Computed Young's modulus, minimum optical phonon frequency and elastic constant C44 of crystals that contain copper

Each row is one of 18 crystals that contain copper. The columns give the Young's modulus, minimum optical phonon frequency and elastic constant C44. These are calculated values, obtained with PET-OMat-S in UPET 0.3.1.

| crystal | structure | Young's modulus (GPa) | min. optical phonon at Γ (cm⁻¹) | C44 (GPa) |
|---|---|---|---|---|
| Al3CuPtRh3 | P4mm | 209 | 77.7 | 104 |
| AlCoCu | P3m1 | 140 | 112.1 | 54 |
| Al3NiCuPt | P4mm | 115 | 83.2 | 89 |
| CuAg | P3m1 | 82 | 50.8 | 27 |
| Al7Co2Cu3Ru2 | P4mm | 183 | 60.4 | 97 |
| NaVCuN2 | P-4m2 | 87 | 93.9 | 10 |
| ZnCu2GeSe4 | I-4 | 73 | 60.3 | 38 |
| GaCu4AsO8 | I-4m2 | 98 | 99.9 | 31 |
| CdCu2HgS4 | P3m1 | 41 | 25.6 | 10 |
| TiNbAl2Cu4 | P4/mmm | 128 | 68.1 | 83 |
| Cu7Pd | Fm-3m | 133 | 98.2 | 74 |
| CuGeAsSe | R3m | 70 | 53.1 | 26 |
| Cu7Rh | P-6m2 | 73 | -72.8 | 10 |
| In4CuAu | P4/mmm | 59 | 60.9 | 24 |
| Ba2CuAuAs2 | P-6m2 | 73 | 56.7 | 26 |
| CuPbP2 | I-42d | 48 | 62.6 | 28 |
| Cu2PtW | P4/mmm | 103 | 62.8 | 58 |
| VCu8 | I4/mmm | 117 | 134.4 | 76 |

As a rule of thumb, a higher Young's modulus comes with a higher elastic constant C44 in this table. Some crystals do not follow it. Compare NaVCuN2 and CuPbP2. NaVCuN2 has the higher Young's modulus, 87 GPa against 48 GPa. But its elastic constant C44 is lower, 10 GPa against 28 GPa. A negative phonon frequency in this table is an imaginary frequency. It shows that the structure, as given, is not stable.